## Calculated maximum atomic spin moment and maximum gap near the Fermi level for fluorine-doped crystals

This table covers 10 fluorine-doped crystals. For each, the maximum atomic spin moment and maximum gap near the Fermi level were computed with r2SCAN. VASP was used.

| crystal | crystal structure | defect | max. spin moment of an atom (μB) | max. gap near the Fermi level (eV) |
|---|---|---|---|---|
| BaO2 | Pnma | F-doped, cell of 24 atoms | 0.36 | 3.5 |
| Rb3NbO8 | I-42m | F-doped, cell of 24 atoms | 0.31 | 2.5 |
| NiMoO4 | P2/c | F-doped, cell of 24 atoms | 1.61 | 1.1 |
| MgCr2O4 | I4_1/amd | F-doped, cell of 28 atoms | 3.22 | 1.5 |
| ZnCr2O4 | I4_1/amd | F-doped, cell of 28 atoms | 3.20 | 1.6 |
| ThO2 | fluorite | F-doped, cell of 24 atoms | 0.07 | 4.7 |
| SbAsO4 | – | F-doped, sheet, cell of 24 atoms | 0.25 | 2.1 |
| Li2MnO3 | C2/m | F-doped, cell of 36 atoms | 3.58 | 1.1 |
| MgSc2GeO6 | P2_1/c | F-doped, cell of 40 atoms | 0.30 | 3.5 |
| CaCO3 | R-3c | F-doped, cell of 40 atoms | 0.45 | 4.5 |

When the crystals are compared, a larger maximum atomic spin moment is usually matched by a smaller maximum gap near the Fermi level. One exception is F-doped CaCO3 compared with F-doped SbAsO4: F-doped CaCO3 has the larger maximum atomic spin moment of the two (0.45 μB against 0.25 μB), yet its maximum gap near the Fermi level is larger (4.5 eV against 2.1 eV).